For 11 zinc-doped crystals, the distance to the site's neighbours and substitution energy were calculated with PET-OMat-S in UPET 0.3.1, and the results are collected in the table.

| crystal | crystal structure | defect | mean distance to neighbours (Å) | substitution energy (eV) |
|---|---|---|---|---|
| KAuCl4 | P2_1/c | Zn-doped, cell of 24 atoms | 2.3203 | -0.7 |
| GaInP2 | P3m1 | Zn-doped, cell of 36 atoms | 2.3769 | 0.2 |
| Al2In3AsP4 | Cm | Zn-doped, cell of 30 atoms | 2.4276 | 0.2 |
| TiAlCu2 | Heusler | Zn-doped, cell of 32 atoms | 2.6132 | 0.5 |
| NbPt2Si3 | Pmc2_1 | Zn-doped, cell of 24 atoms | 2.6943 | 0.7 |
| CuAu | P4/mmm | Zn-doped, cell of 32 atoms | 2.7902 | -0.3 |
| Al3Ru2 | I4/mmm | Zn-doped, cell of 25 atoms | 2.7931 | 1.3 |
| Al3Ga | C2/m | Zn-doped, cell of 36 atoms | 2.8605 | 0.0 |
| Ti3Al | P6_3/mmc | Zn-doped, cell of 24 atoms | 2.8623 | 0.6 |
| Li5Al4 | P-3m1 | Zn-doped, cell of 36 atoms | 2.8884 | -0.2 |
| Ti3In | P6_3/mmc | Zn-doped, cell of 24 atoms | 2.8985 | 0.2 |

Knowing the substitution energy of a crystal in this table says little about its distance to the site's neighbours. Among these crystals, the distance to the site's neighbours is largest for Zn-doped Ti3In and smallest for Zn-doped KAuCl4, at 2.8985 Å and 2.3203 Å respectively. These are neutral defects, and the stated energies correspond to exchanging atoms with the pure elements.